The table below lists the outward shift of the neighbours and maximum shift of a host atom of 11 point defects in crystals that contain phosphorus, all calculated with PBEsol in VASP.

| crystal | crystal structure | defect | mean outward shift of neighbours (Å) | max. shift of a host atom (Å) |
|---|---|---|---|---|
| Al2In3SbP4 | Cm | P vacancy (site 3 of 4), cell of 29 atoms | -0.303 | 1.40 |
| CsPH2O4 | P2_1/m | O vacancy (site 1 of 3), cell of 31 atoms | -1.034 | 1.05 |
| Al6P5N | P31m | P vacancy (site 2 of 2), cell of 35 atoms | -0.174 | 0.58 |
| Ga2InP3 | I-4m2 | In vacancy, cell of 29 atoms | -0.358 | 0.41 |
| ZnSnAsP | P3m1 | As vacancy, cell of 35 atoms | -0.176 | 0.34 |
| Ga4As3P | Amm2 | Ga vacancy (next to 4 As), cell of 31 atoms | -0.308 | 0.33 |
| Al4AsP3 | P-43m | Al-on-P antisite, cell of 32 atoms | 0.159 | 0.22 |
| SrCo2P2 | I4/mmm | Co vacancy, cell of 24 atoms | -0.177 | 0.18 |
| Ga2In5P7 | Imm2 | Ga-on-P antisite (site 2 of 4), cell of 28 atoms | 0.061 | 0.14 |
| BaNi2P4 | I4/mmm | Ni vacancy, cell of 27 atoms | 0.047 | 0.12 |
| GaP | zinc blende | Ga-on-P antisite, cell of 32 atoms | 0.063 | 0.06 |

The maximum shift of a host atom ranges from 0.06 Å for the Ga-on-P antisite in GaP up to 1.40 Å for the P vacancy in Al2In3SbP4. On the whole, the maximum shift of a host atom runs against the outward shift of the neighbours: where the outward shift of the neighbours is larger, the maximum shift of a host atom tends to be smaller. The P vacancy in Al6P5N and the Ga vacancy in Ga4As3P break the pattern: the P vacancy in Al6P5N has the larger outward shift of the neighbours of the two (-0.174 Å versus -0.308 Å), and still its maximum shift of a host atom (0.58 Å) is larger than that of the Ga vacancy in Ga4As3P (0.33 Å).